The maximum atomic spin moment and density of states near the Fermi level of 6 point defects in crystals that contain platinum are tabulated below. I obtained them from calculations with LDA, carried out in Quantum ESPRESSO. All structures used here had already been relaxed with PBEsol.

| crystal | crystal structure | defect | max. spin moment of an atom (μB) | DOS within 0.4 eV of the Fermi level (states/eV per atom) |
|---|---|---|---|---|
| CoNi3PdPt3 | P-4m2 | 16.7% Cu | 1.9 | 1.3 |
| Ni2Pt | P-3m1 | 25% Al | 0.7 | 1.2 |
| Fe2Ni9Pt | P4/mmm | 11.1% Cu | 2.7 | 1.1 |
| FeNiPt | P3m1 | 25% Ga | 2.6 | 1.0 |
| Fe3Ni4Pd3Pt2 | P2/m | 25% Cu | 3.1 | 1.0 |
| MnPtSb | P4_2/mmc | 25% Cu | 3.9 | 0.5 |

The maximum atomic spin moment ranges from 0.7 μB for Ni2Pt with 25% Al to 3.9 μB for MnPtSb with 25% Cu. Crystals with a higher density of states near the Fermi level tend to have a smaller maximum atomic spin moment, though not in every case. One exception is CoNi3PdPt3 with 16.7% Cu: its density of states near the Fermi level is higher than that of Ni2Pt with 25% Al (1.3 states/eV per atom against 1.2 states/eV per atom), yet its maximum atomic spin moment is larger (1.9 μB against 0.7 μB).